For 12 crystals that contain oxygen, the table gives band gaps as calculated with QSGW in VASP. The crystal structures were relaxed beforehand with another method, HSE06. Unlike the other columns, the mean atomic mass comes from the formula, not from the calculations.

| crystal | band gap (eV) | mean atomic mass (u) |
|---|---|---|
| Al2O3 (R-3c) | 10.32 | 20 |
| SnSiO4 (F-43m) | 8.21 | 35 |
| BaSrScSbO6 (R3) | 7.14 | 49 |
| Ba2TiSnO6 (Fm-3m) | 5.82 | 54 |
| BaHfAl2O6 (R32) | 5.57 | 47 |
| NaTaO3 (R3c) | 5.45 | 50 |
| TiO2 (Pnma) | 5.14 | 27 |
| BaSrScBiO6 (R3) | 5.07 | 57 |
| BaTiAl2O6 (R32) | 4.21 | 34 |
| Ba2HfTiO6 (P4/mmm) | 3.93 | 60 |
| Ba2BiSbO6 (R-3) | 3.81 | 70 |
| InAgO2 (R-3m) | 2.62 | 64 |

Of the crystals in the table, Al2O3 has the largest band gap, 10.32 eV, and InAgO2 the smallest band gap, 2.62 eV. On the whole, the crystals with a larger band gap are those with a lower mean atomic mass, with some exceptions.

Compare Ba2TiSnO6 with BaTiAl2O6: Ba2TiSnO6 has the larger band gap, 5.82 eV against 4.21 eV, and still its mean atomic mass (54 u) is higher than that of BaTiAl2O6 (34 u). Comparing BaSrScSbO6 with TiO2 gives a further exception: the band gap is larger for BaSrScSbO6 (7.14 eV) than for TiO2 (5.14 eV), but the mean atomic mass is higher for BaSrScSbO6 (49 u) than for TiO2 (27 u). For TiO2 and BaSrScBiO6, similar values of band gap, 5.14 eV and 5.07 eV, come with distinct values of mean atomic mass, 27 u and 57 u.